# Lattice parameter a and formation energy for a set of crystals of space group P6_3/mmc that contain sulfur

For 6 crystals of space group P6_3/mmc that contain sulfur, lattice parameter a and formation energy were computed with the unnamed code at the r2SCAN+D3(BJ) level and are collected below.

<table>
<tr><th>crystal</th><th>a (Å)</th><th>formation energy (eV/atom)</th></tr>
<tr><td>NbS2</td><td>3.334</td><td>-1.2786</td></tr>
<tr><td>MoS2</td><td>3.169</td><td>-1.0667</td></tr>
<tr><td>TaS2</td><td>3.319</td><td>-1.2817</td></tr>
<tr><td>PtS2</td><td>3.445</td><td>0.0969</td></tr>
<tr><td>LiCuS</td><td>3.836</td><td>-0.8484</td></tr>
<tr><td>InS</td><td>3.872</td><td>-0.7623</td></tr>
</table>

Lattice parameters a range from 3.169 Å for MoS2 to 3.872 Å for InS. The data show a tendency for lattice parameter a to be larger where formation energy is higher. An exception is MoS2, whose formation energy of -1.0667 eV/atom exceeds that of NbS2 (-1.2786 eV/atom), yet whose lattice parameter a (3.169 Å) is smaller than that of NbS2 (3.334 Å).